Mean nearest-neighbour distance and band gap of sheets that contain chlorine

The table gives mean nearest-neighbour distance and band gap for 6 sheets that contain chlorine, calculated with r2SCAN+D3(BJ) in the unnamed plane-wave code.

```
crystal               form  mean nearest-neighbour distance (Å)  band gap (eV)
YZrCl2        single layer                                 2.69            0.0
Sn2AsPCl2         2 layers                                 2.40            0.7
ZrTiP2Cl2     single layer                                 2.48            1.9
Ti4BrN4Cl3    single layer                                 2.16            0.9
Cu2WP2Cl2         4 layers                                 2.27            0.0
Zr2TiSnN4Cl4  single layer                                 2.20            1.8
```

Band gap and mean nearest-neighbour distance show no clear relation in this table. The largest mean nearest-neighbour distance is that of YZrCl2, at 2.69 Å, and the smallest is that of Ti4BrN4Cl3, at 2.16 Å.